### Calculated maximum gap near the Fermi level, distance to the site's neighbours and change in volume per atom for point defects in crystals that contain fluorine

For 12 point defects in crystals that contain fluorine, the maximum gap near the Fermi level, distance to the site's neighbours and change in volume per atom were calculated with PBEsol in VASP, and the results are collected below.

```
crystal    crystal structure                      defect  max. gap near the Fermi level (eV)  mean distance to neighbours (Å)  change in volume (%)
BaClF                 P4/nmm   I-doped, cell of 24 atoms                                4.74                           3.3901                   3.3
MnF2                P4_2/mnm  Cr-doped, cell of 24 atoms                                0.76                           2.1106                  −0.4
BaBrF                 P4/nmm                      25% Te                                3.10                           3.5261                   3.6
CsHF2                 I4/mcm   S-doped, cell of 32 atoms                                3.94                           1.6333                   3.8
CaHF            half-Heusler  Ba-doped, cell of 24 atoms                                3.99                           2.5503                   6.3
BaIF                  P4/nmm   H-doped, cell of 24 atoms                                3.62                           2.6778                  −0.2
RbCaF3      cubic perovskite  Ra-doped, cell of 35 atoms                                6.27                           2.9847                   1.8
Mg3Br4F2              I4/mmm   I-doped, cell of 36 atoms                                3.04                           2.8521                   1.2
CsCdF3      cubic perovskite                     16.7% O                                2.48                           2.1989                  −0.1
SnF2                P4_12_12                      25% In                                1.54                           2.1992                  −2.5
KBe2BO3F2                R32  Ra-doped, cell of 36 atoms                                5.63                           2.7698                   4.5
BaSr3F8                Pm-3m  Cs-doped, cell of 24 atoms                                6.62                           2.8084                   5.1
```

Among these crystals, SnF2 with 25% In has the smallest change in volume per atom, −2.5 %, and Ba-doped CaHF the largest, 6.3 %. Crystals with a larger maximum gap near the Fermi level tend to have a larger change in volume per atom as well.

Not every pair fits, however. Compared with S-doped CsHF2, Ra-doped RbCaF3 has the larger maximum gap near the Fermi level, 6.27 eV against 3.94 eV, and still its change in volume per atom of 1.8 % is smaller than the 3.8 % of S-doped CsHF2. The same departure appears when H-doped BaIF is set against I-doped Mg3Br4F2, since H-doped BaIF has the larger maximum gap near the Fermi level of the two (3.62 eV versus 3.04 eV) while its change in volume per atom is smaller, at −0.2 % as opposed to 1.2 %.